For 8 films that contain cobalt, the density of states near the Fermi level and net spin moment per atom were calculated with r2SCAN using VASP. The results are collected in the following table. The underlying structures are those obtained from an earlier relaxation with PBE.

| crystal | crystal structure | film | DOS within 0.2 eV of the Fermi level (states/eV per atom) | net moment per atom (μB) |
|---|---|---|---|---|
| CoRuSi2(100) | P2_1 | 13.8 Å | 0.336 | 0.2 |
| CoAuSe4(010) | P2_1/c | 12.0 Å | 0.449 | 0.2 |
| CaCo2As2(101) | I4/mmm | 11.2 Å | 0.605 | 0.3 |
| CoNi3Pd2(010) | Amm2 | 3.7 Å | 0.952 | 0.9 |
| CoAg(10-10) | R-3m | 4.7 Å | 0.602 | 1.0 |
| CoNiPd(11-20) | P3m1 | 5.3 Å | 0.889 | 1.0 |
| Co3Ir2(001) | Immm | 19.4 Å | 1.112 | 1.4 |
| Fe3Co2Pt(110) | P4/mmm | 7.8 Å | 0.609 | 2.2 |

In general, the net spin moment per atom is larger where the density of states near the Fermi level is higher. A counterexample is provided by CoNi3Pd2(010) and Fe3Co2Pt(110). The former has the higher density of states near the Fermi level, 0.952 states/eV per atom as opposed to 0.609 states/eV per atom, but the smaller net spin moment per atom, 0.9 μB as opposed to 2.2 μB. A similar density of states near the Fermi level does not imply a similar net spin moment per atom. For CaCo2As2(101) and Fe3Co2Pt(110), the density of states near the Fermi level is 0.605 states/eV per atom and 0.609 states/eV per atom, respectively, while the net spin moment per atom is 0.3 μB and 2.2 μB.